**Point defects in crystals that contain antimony: substitution energy, distance to the site's neighbours and change in volume per atom**

This table covers 8 point defects in crystals that contain antimony. Their substitution energy, distance to the site's neighbours and change in volume per atom were calculated with MACE-MPA-0 using MACE.

<table>
<tr><th>crystal</th><th>crystal structure</th><th>defect</th><th>substitution energy (eV)</th><th>mean distance to neighbours (Å)</th><th>change in volume (%)</th></tr>
<tr><td>Al4SbP3</td><td>P-43m</td><td>Sn-doped, cell of 32 atoms</td><td>0.87</td><td>2.593</td><td>0.2</td></tr>
<tr><td>CrSb2</td><td>Pnnm</td><td>Si-doped, cell of 24 atoms</td><td>0.63</td><td>2.617</td><td>-1.9</td></tr>
<tr><td>ZnSnSb2</td><td>I-42d</td><td>Al-doped, cell of 32 atoms</td><td>-0.21</td><td>2.709</td><td>-1.0</td></tr>
<tr><td>PdSbTe</td><td>P2_13</td><td>Pt-doped, cell of 24 atoms</td><td>-0.15</td><td>2.743</td><td>-0.1</td></tr>
<tr><td>Ga4In2Sb3P3</td><td>Pmm2</td><td>Cd-doped, cell of 24 atoms</td><td>0.17</td><td>2.744</td><td>-0.6</td></tr>
<tr><td>GaSb</td><td>zinc blende</td><td>Te-doped, cell of 32 atoms</td><td>-0.22</td><td>2.781</td><td>0.3</td></tr>
<tr><td>InSb</td><td>zinc blende</td><td>Mg-doped, cell of 32 atoms</td><td>-0.28</td><td>2.820</td><td>-0.5</td></tr>
<tr><td>LaSb</td><td>rock salt</td><td>Ca-doped, cell of 32 atoms</td><td>1.07</td><td>3.298</td><td>-0.2</td></tr>
</table>

Between Sn-doped Al4SbP3, at 2.593 Å, and Ca-doped LaSb, at 3.298 Å, lie all other distances to the site's neighbours of the table. In this set, the substitution energy does not follow the distance to the site's neighbours in any recognizable way.

The defects are neutral, and their energies are for atoms exchanged with the pure elements.